Crystals of three elements and their computed mean nearest-neighbour distance, density and minimum direct gap

The table below lists mean nearest-neighbour distance, density and minimum direct gap for 14 crystals of three elements, all calculated with PBE in GPAW 26.7.0.

| crystal | structure | mean nearest-neighbour distance (Å) | density (g/cm³) | minimum direct gap (eV) |
|---|---|---|---|---|
| RbClO3 | R3m | 1.827 | 2.830 | 5.260 |
| Rb2BrCl | P4/mmm | 3.530 | 3.451 | 4.191 |
| KSrI3 | P4/mbm | 3.367 | 3.381 | 3.465 |
| MgSeO4 | Cmcm | 1.729 | 3.628 | 3.084 |
| ZrTiO4 | P2_1 | 1.993 | 5.145 | 2.678 |
| PbZrO3 | P4mm | 2.141 | 7.734 | 2.664 |
| YBiO3 | P3m1 | 2.326 | 7.758 | 2.418 |
| LuNbO4 | Cmmm | 2.024 | 7.040 | 2.350 |
| K3GaSe3 | P2_1/c | 2.814 | 3.079 | 2.199 |
| MgZnSe2 | P6_3mc | 2.509 | 4.079 | 1.571 |
| HfSi4C5 | R3m | 1.913 | 5.151 | 1.510 |
| NaCuO | P4/mmm | 2.038 | 3.866 | 1.371 |
| CsSnCl3 | cubic perovskite | 3.051 | 3.322 | 0.996 |
| NaSbSe2 | R-3m | 2.945 | 4.755 | 0.942 |

Looking at the density, YBiO3 sits at the top with 7.758 g/cm³, while RbClO3 is at the bottom with 2.830 g/cm³. The mean nearest-neighbour distance and the density appear to vary independently across this table. Although LuNbO4 and NaCuO share nearly the same mean nearest-neighbour distance, 2.024 Å and 2.038 Å, their densities of 7.040 g/cm³ and 3.866 g/cm³ are clearly different. A mean density of 3.201 g/cm³ holds for the 3 crystals that contain chlorine, while the rest average 5.056 g/cm³.